Calculations with PET-OMat-S+D3(BJ) in UPET give the mean nearest-neighbour distance and density of 14 crystals of space group P-1 that contain oxygen, collected in the table. The column of mean atomic mass is derived from the formula alone.

| crystal | mean nearest-neighbour distance (Å) | mean atomic mass (u) | density (g/cm³) |
|---|---|---|---|
| H15C14SO | 1.18 | 7.5 | 1.347 |
| H10C15O2 | 1.16 | 8.2 | 1.509 |
| CsP2H5O8 | 1.33 | 20.5 | 2.794 |
| Na5H7Se4O18 | 1.52 | 21.3 | 2.976 |
| CuSnH12N2O6 | 1.10 | 14.5 | 3.146 |
| SrV2P4O14 | 1.62 | 25.6 | 3.409 |
| Al2SiO5 | 1.73 | 20.3 | 3.625 |
| Al2Ge4O11 | 1.75 | 30.6 | 3.644 |
| Na4TeO5 | 2.09 | 30.0 | 4.088 |
| Cs2Li2SiO4 | 2.00 | 41.3 | 4.304 |
| Zn2CuAs2O8 | 1.77 | 36.3 | 4.932 |
| Zr2HfTiO8 | 2.02 | 44.7 | 6.100 |
| TaVO5 | 1.83 | 44.6 | 6.609 |
| Hf2SiSnO8 | 1.91 | 52.6 | 7.796 |

With 7.796 g/cm³, Hf2SiSnO8 shows the highest density. H15C14SO shows the lowest, with 1.347 g/cm³. A higher density mostly goes with a higher mean atomic mass. The trend does not hold for CuSnH12N2O6 and CsP2H5O8. Although the density of CuSnH12N2O6 is higher (3.146 g/cm³ versus 2.794 g/cm³), its mean atomic mass, 14.5 u, is lower than that of CsP2H5O8, 20.5 u. CsP2H5O8 is the less dense of the two despite its heavier atoms, because they occupy more space: 12.18 Å³ per atom against 7.64 Å³ for CuSnH12N2O6.